This table summarises the surface energy, work function and mean nearest-neighbour distance of 16 films with (100) faces. Each value comes from a PBE calculation run in VASP.

```
crystal,crystal structure,film,surface energy (J/m²),work function (eV),mean nearest-neighbour distance (Å)
LuNi2B2C(100),I4/mmm,8.7 Å,2.24,4.3,1.8318
Hf5C2N3(100),R-3m,11.1 Å,3.38,4.7,2.1786
YSc2In2N5(100),C2/m,9.5 Å,2.00,5.0,2.1981
Sc5InN6(100),C2/m,4.8 Å,2.90,3.5,2.2181
HfCo2Si2(100),I4/mmm,5.6 Å,2.55,4.5,2.3315
NiRuSi4(100),C2/m,18.8 Å,1.18,5.0,2.3411
CuAs2(100),Pnnm,9.5 Å,0.74,4.2,2.3951
RuAs2(100),Pnnm,13.7 Å,1.96,4.8,2.4299
FeNi4(100),C2/m,7.2 Å,2.28,4.8,2.4363
NbW2Si6(100),C2/m,4.0 Å,2.00,4.7,2.4372
CoNiPd(100),I4mm,6.6 Å,1.91,4.5,2.4443
HfTiSi2(100),Pmn2_1,5.6 Å,1.86,3.9,2.4951
CaPd2As2(100),I4/mmm,8.7 Å,0.74,4.1,2.6033
NiCuAgSn(100),Pmn2_1,8.9 Å,0.81,4.4,2.6421
LaY3P4(100),I4/mmm,14.4 Å,0.65,3.8,2.8266
InHg3(100),Pmmn,11.4 Å,0.15,4.1,3.2742
```

Sorting the table by mean nearest-neighbour distance shows the surface energy generally decreasing, with some exceptions. NbW2Si6(100) and NiRuSi4(100) go against this tendency. NbW2Si6(100) has the larger mean nearest-neighbour distance (2.4372 Å against 2.3411 Å), yet its surface energy is higher (2.00 J/m² against 1.18 J/m²). A second departure from the trend is found for CoNiPd(100) and CuAs2(100). Although the mean nearest-neighbour distance of CoNiPd(100) is larger (2.4443 Å compared with 2.3951 Å), its surface energy is higher, at 1.91 J/m² against 0.74 J/m² for CuAs2(100). HfCo2Si2(100) and NiRuSi4(100) have almost the same mean nearest-neighbour distance (2.3315 Å and 2.3411 Å) but clearly different values of surface energy (2.55 J/m² and 1.18 J/m²).